## Crystals with the wurtzite structure: elastic constant C33 and lattice parameter c

This table covers 13 crystals with the wurtzite structure and gives elastic constant C33 and lattice parameter c for each. The values come from GFN1-xTB calculations run in tblite.

```
crystal  C33 (GPa)  c (Å)
BP             417   5.34
GeC            371   5.40
BAs            406   5.50
BeSe           220   5.98
CuCl            87   6.40
AlP            139   6.44
AlAs           134   6.49
SiGe           151   6.65
GaAs           116   6.71
CuBr            76   6.75
InP            126   6.97
InAs            91   7.08
CuI             91   7.20
```

Lattice parameter c and elastic constant C33 run in opposite directions, as a rule. A larger lattice parameter c mostly comes with a lower elastic constant C33. InP breaks the tendency. With 6.97 Å, its lattice parameter c is larger than the 6.40 Å of CuCl. Its elastic constant C33 of 126 GPa is higher than the 87 GPa of CuCl. The crystals that contain copper, 3 of them, have a mean elastic constant C33 of 85 GPa. For those that do not, it is 217 GPa. Going down a group gives BAs 406 GPa, AlAs 134 GPa, GaAs 116 GPa, InAs 91 GPa. The elastic constant C33 goes down every time. BP has the highest elastic constant C33 in the table, 417 GPa. CuBr has the lowest elastic constant C33, 76 GPa.